**Mean nearest-neighbour distances of crystals of space group P-6m2**

For 13 crystals of space group P-6m2 we calculated the mean nearest-neighbour distances with rev-vdW-DF2, using Quantum ESPRESSO, and the results are collected in the following table. Note for the mean atomic mass: it comes from the formula alone, not from the calculations.

```json
[
  {"crystal": "Tl2SbBr", "mean nearest-neighbour distance (Å)": 3.025, "mean atomic mass (u)": 153},
  {"crystal": "TaBiTe4", "mean nearest-neighbour distance (Å)": 2.979, "mean atomic mass (u)": 150},
  {"crystal": "MoBiI", "mean nearest-neighbour distance (Å)": 2.848, "mean atomic mass (u)": 144},
  {"crystal": "WMoTe4", "mean nearest-neighbour distance (Å)": 2.741, "mean atomic mass (u)": 132},
  {"crystal": "Mo2Te2SeS", "mean nearest-neighbour distance (Å)": 2.600, "mean atomic mass (u)": 93},
  {"crystal": "WPCl", "mean nearest-neighbour distance (Å)": 2.515, "mean atomic mass (u)": 83},
  {"crystal": "TiMoSe4", "mean nearest-neighbour distance (Å)": 2.546, "mean atomic mass (u)": 77},
  {"crystal": "Ga2SbCl", "mean nearest-neighbour distance (Å)": 2.617, "mean atomic mass (u)": 74},
  {"crystal": "ReMoS4", "mean nearest-neighbour distance (Å)": 2.407, "mean atomic mass (u)": 68},
  {"crystal": "GaB5As3N3", "mean nearest-neighbour distance (Å)": 1.821, "mean atomic mass (u)": 33},
  {"crystal": "GaBN2", "mean nearest-neighbour distance (Å)": 1.700, "mean atomic mass (u)": 27},
  {"crystal": "NiBN2", "mean nearest-neighbour distance (Å)": 1.637, "mean atomic mass (u)": 24},
  {"crystal": "BeSiN2", "mean nearest-neighbour distance (Å)": 1.689, "mean atomic mass (u)": 16}
]
```

Crystals with a higher mean atomic mass mostly have a larger mean nearest-neighbour distance as well. The tendency does not hold everywhere. Compare WPCl and Ga2SbCl: the mean atomic mass is 83 u for WPCl and 74 u for Ga2SbCl, while the mean nearest-neighbour distance is 2.515 Å for WPCl and 2.617 Å for Ga2SbCl, so the mean nearest-neighbour distance of WPCl is smaller. Tl2SbBr has the largest mean nearest-neighbour distance here, 3.025 Å, while NiBN2 has the smallest mean nearest-neighbour distance, 1.637 Å.